This table holds calculated volume per atom, density and formation energy for 12 crystals of space group P6_3/mcm. The method was SevenNet-0, and the program was SevenNet. Mean atomic mass is a property of the formula, not an output of the calculations.

| crystal | volume per atom (Å³) | density (g/cm³) | mean atomic mass (u) | formation energy (eV/atom) |
|---|---|---|---|---|
| Ba3P | 60.969 | 3.016 | 110.74 | -0.631 |
| Ba3N | 47.422 | 3.729 | 106.50 | -0.393 |
| Y5Si3 | 24.739 | 4.437 | 66.10 | -0.736 |
| Y5Ge3 | 25.462 | 5.400 | 82.80 | -0.848 |
| Y5Sn3 | 28.814 | 5.768 | 100.08 | -0.776 |
| La5Sn3 | 34.529 | 6.316 | 131.33 | -0.719 |
| La5Sb3 | 33.052 | 6.656 | 132.48 | -0.982 |
| La5Bi3 | 34.586 | 7.931 | 165.19 | -0.823 |
| Ta5P6 | 16.754 | 9.826 | 99.14 | -0.815 |
| Ta5As6 | 18.103 | 11.293 | 123.12 | -0.424 |
| Ta5C6 | 12.053 | 12.234 | 88.80 | -0.283 |
| Ta5N6 | 11.236 | 13.285 | 89.89 | -1.178 |

The volume per atom spans from 11.236 Å³ for Ta5N6 to 60.969 Å³ for Ba3P. A larger volume per atom usually goes with a lower density in this table.

La5Bi3 goes against this. Its volume per atom is larger than that of Y5Si3 (34.586 Å³ against 24.739 Å³). Yet its density is higher (7.931 g/cm³ against 4.437 g/cm³). Density equals mean atomic mass divided by volume per atom. La5Bi3 has more volume per atom than Y5Si3. But its atoms are heavier on average, 165.19 u against 66.10 u. So La5Bi3 is denser.